The table lists the refractive index at 193 nm, extinction coefficient at 589 nm, reflectance at 589 nm and band gap of 8 crystals that contain sulfur. All values were calculated with LDA in GPAW. Before these calculations, the structures had been relaxed with r2SCAN.

| crystal | structure | refractive index at 193 nm | extinction coefficient at 589 nm | reflectance at 589 nm (%) | band gap (eV) |
|---|---|---|---|---|---|
| AlCuS2 | I-42d | 2.9 | 0.1 | 25 | 1.72 |
| In4Cu4Se5S3 | Imm2 | 1.9 | 1.0 | 28 | 0.00 |
| CaAu2SiS4 | I222 | 2.1 | 0.1 | 26 | 1.09 |
| Ag2HgSnSe2S2 | C2 | 2.0 | 1.1 | 28 | 0.00 |
| CaAgAuSiS4 | C2 | 2.0 | 0.1 | 26 | 0.64 |
| Ga2TeSeS | Cc | 1.8 | 0.3 | 30 | 1.75 |
| AlCuS2 | Pmn2_1 | 2.6 | 0.3 | 27 | 0.34 |
| CuInS2 | P-4m2 | 1.9 | 0.9 | 27 | 0.00 |

The reflectance at 589 nm and the extinction coefficient at 589 nm tend to rise together. A higher reflectance at 589 nm is mostly found with a higher extinction coefficient at 589 nm. One exception is Ga2TeSeS compared with In4Cu4Se5S3: Ga2TeSeS has the higher reflectance at 589 nm of the two (30 % against 28 %), yet its extinction coefficient at 589 nm is lower (0.3 against 1.0). A mean extinction coefficient at 589 nm of 0.8 is obtained for the 3 crystals that contain selenium. The remaining crystals give 0.3.

Band gaps calculated with LDA are usually smaller than measured ones.